## Sheets that contain tin: electron affinity, ionisation energy and minimum direct gap

Calculated electron affinity, ionisation energy and minimum direct gap of 13 sheets that contain tin are given below. Method: PBE0@PBE. Program: GPAW 26.7.0. Geometry relaxation was done separately, with rev-vdW-DF2.

| crystal | form | electron affinity (eV) | ionisation energy (eV) | minimum direct gap (eV) |
|---|---|---|---|---|
| PtSnS4 | 3 layers | 4.611 | 7.0 | 2.6 |
| PtSn3Se8 | 2 layers | 4.541 | 6.7 | 2.2 |
| Sn2BiSb3Te8 | 2 layers | 3.981 | 5.0 | 1.1 |
| GeSnBi4Te8 | single layer | 3.840 | 5.4 | 1.9 |
| SnPbBr4 | 2 layers | 3.661 | 7.4 | 4.0 |
| SnPS3 | 2 layers | 3.545 | 6.4 | 3.2 |
| GeSnO2 | single layer | 3.360 | 6.6 | 3.7 |
| GeSnSeS | 2 layers | 3.305 | 5.2 | 2.0 |
| GeSnTe2 | single layer | 3.297 | 5.0 | 1.7 |
| SnSe | 2 layers | 2.980 | 4.8 | 1.9 |
| SnPbO2 | single layer | 1.601 | 5.7 | 4.2 |
| ZrSnF6 | single layer | 1.050 | 8.1 | 7.1 |
| BaSnF4 | single layer | 0.877 | 6.8 | 6.4 |

Minimum direct gap ranges from 1.1 eV for Sn2BiSb3Te8 to 7.1 eV for ZrSnF6. As a tendency, minimum direct gap is larger in crystals whose ionisation energy is higher. PtSnS4 and SnPbO2 depart from this. The ionisation energy of PtSnS4 is higher (7.0 eV against 5.7 eV), but its minimum direct gap is smaller (2.6 eV against 4.2 eV). The ionisation energy of PtSn3Se8 (6.7 eV) is close to that of BaSnF4 (6.8 eV). Their minimum direct gaps differ clearly: 2.2 eV against 6.4 eV. The mean minimum direct gap is 1.6 eV among the 3 crystals that contain tellurium and 3.7 eV among the others.